**Table of mean nearest-neighbour distance, effective hole mass and effective electron mass for crystals of space group Pm**

Data: mean nearest-neighbour distance, effective hole mass and effective electron mass of 11 crystals of space group Pm, each value calculated in the unnamed code with rVV10.

```
crystal,mean nearest-neighbour distance (Å),hole mass (mₑ),electron mass (mₑ)
CrMo3O12,1.75,1.84,1.6
ZnGeSn2O4,2.06,0.70,0.7
WMo3S12,2.21,1.07,2.2
SnPb5O6,2.30,1.76,0.3
Mo4Te3Se4S,2.58,1.15,0.7
ThSe2S,2.65,1.44,0.4
Al2Bi2Te3S3,2.66,0.41,0.2
CdSn5S6,2.68,0.43,0.3
Mo4Te7Se,2.72,1.76,0.6
Bi4Se3S3,2.77,0.76,0.6
Bi4Te2Se3S,2.95,0.24,0.1
```

Crystals with a larger mean nearest-neighbour distance mostly have a smaller effective electron mass. An exception: Mo4Te7Se, with a larger mean nearest-neighbour distance than SnPb5O6 (2.72 Å against 2.30 Å), has an effective electron mass of 0.6 mₑ, which is larger than the 0.3 mₑ of SnPb5O6. The mean nearest-neighbour distance ranges from 1.75 Å for CrMo3O12 to 2.95 Å for Bi4Te2Se3S.